We calculate the change in volume per atom, substitution energy and distance to the site's neighbours of 12 vanadium-doped crystals with PET-OMat-S, using UPET 0.3.1, and collect the results in the table below.

```
crystal,crystal structure,defect,change in volume (%),substitution energy (eV),mean distance to neighbours (Å)
Fe,bcc,"V-doped, cell of 32 atoms",0.636,-0.6,2.465
Si2GeC,R3m,"V-doped, cell of 28 atoms",-0.022,-0.3,2.221
CdGeP2,I-42d,"V-doped, cell of 32 atoms",-0.142,0.2,2.315
TiAl,P-3m1,"V-doped, cell of 36 atoms",-0.609,0.5,2.850
TiTaSi4,F222,"V-doped, cell of 36 atoms",-0.700,0.4,2.831
WS3,ReO3 type,"V-doped, cell of 32 atoms",-0.824,-0.5,2.312
ZrTaNb2N4,P3m1,"V-doped, cell of 32 atoms",-1.047,0.5,2.175
Ta3Nb5N8,Pm,"V-doped, cell of 32 atoms",-1.185,0.2,2.174
TaSiC2,P3m1,"V-doped, cell of 36 atoms",-1.228,0.0,2.000
NbSiAs,P4/nmm,"V-doped, cell of 24 atoms",-1.289,0.6,2.657
In,hcp,"V-doped, cell of 36 atoms",-1.597,1.6,3.247
PbSe,rock salt,"V-doped, cell of 32 atoms",-2.060,0.9,2.783
```

The table shows a tendency for the substitution energy to decrease as the change in volume per atom increases. A case that does not fit is the comparison of V-doped TiAl (change in volume per atom -0.609 %, substitution energy 0.5 eV) with V-doped TaSiC2 (change in volume per atom -1.228 %, substitution energy 0.0 eV), where the larger change in volume per atom is accompanied by a higher substitution energy. V-doped Fe gives the largest change in volume per atom, 0.636 %. At the other end, V-doped PbSe gives -2.060 %. The defect energies refer to neutral defects, with atoms exchanged with the pure elements.